Computed Debye temperature, density, elastic constant C13 and longitudinal speed of sound across crystals of space group P-4m2 that contain nitrogen

Collected below are 8 crystals of space group P-4m2 that contain nitrogen and their Debye temperature, density, elastic constant C13 and longitudinal speed of sound, each value the result of an r2SCAN calculation in VASP.

| crystal | elastic Debye temperature (K) | density (g/cm³) | C13 (GPa) | longitudinal speed of sound (km/s) |
|---|---|---|---|---|
| Sc2AlInN4 | 488.1 | 4.367 | 138.70 | 7.23 |
| In2AsN | 275.0 | 6.194 | 70.66 | 4.56 |
| GaBN2 | 946.4 | 5.348 | 176.49 | 9.78 |
| AlInB2N4 | 849.3 | 5.049 | 165.22 | 9.34 |
| Y2AlInN4 | 400.4 | 5.223 | 109.14 | 5.99 |
| Ga2PN | 511.3 | 4.946 | 92.37 | 6.72 |
| Al2PN | 686.8 | 2.783 | 103.51 | 9.04 |
| Al2GaInN4 | 638.2 | 5.167 | 149.41 | 7.88 |

Set side by side, the longitudinal speeds of sound and densities in the table do not follow each other in any obvious way.